Calculated electron affinity, ionisation energy and minimum direct gap for films that contain chlorine

Below are 10 films that contain chlorine, each with its electron affinity, ionisation energy and minimum direct gap as calculated with HSE06@PBE in GPAW 26.7.0. Before these calculations, the structures had been relaxed with PBE.

| crystal | crystal structure | film | electron affinity (eV) | ionisation energy (eV) | minimum direct gap (eV) |
|---|---|---|---|---|---|
| Ag3BrCl2(100) | Immm | 8.0 Å | 4.3 | 6.900 | 2.56 |
| CaClF(11-20) | P6_3/mmc | 3.9 Å | 1.9 | 9.273 | 7.33 |
| CsMgCl3(11-20) | P6_3/mmc | 11.2 Å | 1.9 | 7.782 | 5.85 |
| NaCl(110) | rock salt | 8.1 Å | 1.8 | 7.389 | 5.60 |
| CsTlBrCl(110) | P4mm | 13.7 Å | 1.7 | 5.769 | 4.09 |
| LiCl(110) | rock salt | 3.6 Å | 1.6 | 8.123 | 6.52 |
| CsTlICl(110) | P4mm | 7.0 Å | 1.5 | 5.527 | 4.03 |
| KNaCl2(11-20) | R-3m | 8.5 Å | 1.5 | 7.113 | 5.65 |
| CsClO3(100) | Pmn2_1 | 13.1 Å | 0.8 | 7.368 | 6.77 |
| Rb5H4Cl(001) | I4/mmm | 6.2 Å | 0.7 | 4.331 | 3.66 |

Crystals with a larger minimum direct gap mostly have a higher ionisation energy too. Ag3BrCl2(100) and CsTlICl(110) are one counterexample. The minimum direct gap of CsTlICl(110) (4.03 eV) is larger than that of Ag3BrCl2(100) (2.56 eV), but the ionisation energy of CsTlICl(110) (5.527 eV) is lower than that of Ag3BrCl2(100) (6.900 eV). The minimum direct gap ranges from 2.56 eV for Ag3BrCl2(100) up to 7.33 eV for CaClF(11-20).